**Calculated maximum shift of a host atom and maximum gap near the Fermi level for point defects in crystals that contain silicon**

Using GPAW with PBE, we calculated the maximum shift of a host atom and maximum gap near the Fermi level for 13 point defects in crystals that contain silicon. The table shows what came out.

| crystal | crystal structure | defect | max. shift of a host atom (Å) | max. gap near the Fermi level (eV) |
|---|---|---|---|---|
| Si3N4 | P6_3/m | Si vacancy, cell of 27 atoms | 0.190 | 3.42 |
| SiGeN2O | Cm | Si vacancy, cell of 29 atoms | 0.360 | 2.16 |
| HfSiO4 | Cmmm | O vacancy (next to 2 Si), cell of 23 atoms | 0.359 | 1.95 |
| Si3Ge3N8 | R3 | N vacancy (next to 3 Si), cell of 27 atoms | 0.127 | 1.63 |
| SiC | P6_3mc | H interstitial, cell of 49 atoms | 0.145 | 1.62 |
| SiO2 | I-42d | Cu interstitial, +1% biaxial strain in the (001) plane, cell of 25 atoms | 0.044 | 1.32 |
| SiSnC2 | P3m1 | C-on-Si antisite (site 1 of 3), cell of 36 atoms | 0.248 | 1.00 |
| Si5SnC6 | P3m1 | Sn-on-Si antisite (site 4 of 5), cell of 48 atoms | 0.212 | 0.91 |
| Si7Ge3 | C2 | Ge-on-Si antisite (site 3 of 4), cell of 30 atoms | 0.045 | 0.60 |
| SiGe | zinc blende | Ge interstitial, cell of 33 atoms | 0.095 | 0.59 |
| SiGe2 | Pmn2_1 | Si-on-Ge antisite (next to 4 Ge), cell of 24 atoms | 0.045 | 0.49 |
| Si4SnC5 | P3m1 | Sn interstitial, cell of 31 atoms | 2.005 | 0.43 |
| Si7Ge | Amm2 | Si interstitial, cell of 33 atoms | 0.144 | 0.43 |

Of the crystals in the table, the Sn interstitial in Si4SnC5 has the largest maximum shift of a host atom, at 2.005 Å, and the Cu interstitial in SiO2 has the smallest maximum shift of a host atom, at 0.044 Å. Knowing the maximum gap near the Fermi level of a crystal here tells us little about its maximum shift of a host atom. Averaged over the 3 crystals that contain tin, the maximum shift of a host atom is 0.822 Å. For the rest it is 0.155 Å.